Calculated density, formation energy and mean nearest-neighbour distance for crystals of space group Pmm2 that contain oxygen

For 14 crystals of space group Pmm2 that contain oxygen, density, formation energy and mean nearest-neighbour distance were calculated with MACE-MPA-0 in MACE and are given in the table.

\begin{tabular}{lrrr}
\hline
crystal & density (g/cm³) & formation energy (eV/atom) & mean nearest-neighbour distance (Å) \\
\hline
HfTiGe2O6 & 5.7 & -2.400 & 1.9711 \\
BaTi2PbO6 & 6.3 & -2.851 & 2.0302 \\
AuSn2AsO6 & 7.3 & -1.099 & 2.0502 \\
RbGaSeO & 4.3 & -1.221 & 2.2729 \\
Sr2HfPbO6 & 7.2 & -2.643 & 2.1805 \\
Sn4TeO7 & 6.3 & -1.423 & 2.1303 \\
LaNbPb2S2O4 & 5.9 & -1.731 & 2.1907 \\
CsGaSeO & 4.7 & -1.151 & 2.3234 \\
CsGaSO & 4.3 & -1.150 & 2.2907 \\
ZrTiPb2O6 & 7.3 & -2.521 & 2.0457 \\
Hf3GeO8 & 9.1 & -3.118 & 1.9575 \\
Sr2TiSnO6 & 5.5 & -2.809 & 2.1063 \\
RbLaSeO & 4.0 & -2.081 & 2.6253 \\
HfTi2Pb3O9 & 8.3 & -2.549 & 2.0373 \\
\hline
\end{tabular}

The mean nearest-neighbour distance ranged from 1.9575 Å for Hf3GeO8 to 2.6253 Å for RbLaSeO. On the whole, a higher density went with a smaller mean nearest-neighbour distance in this table. The comparison of AuSn2AsO6 with HfTiGe2O6 ran the other way. With 7.3 g/cm³ against 5.7 g/cm³, AuSn2AsO6 had the higher density, yet its mean nearest-neighbour distance of 2.0502 Å was larger than the 1.9711 Å of HfTiGe2O6.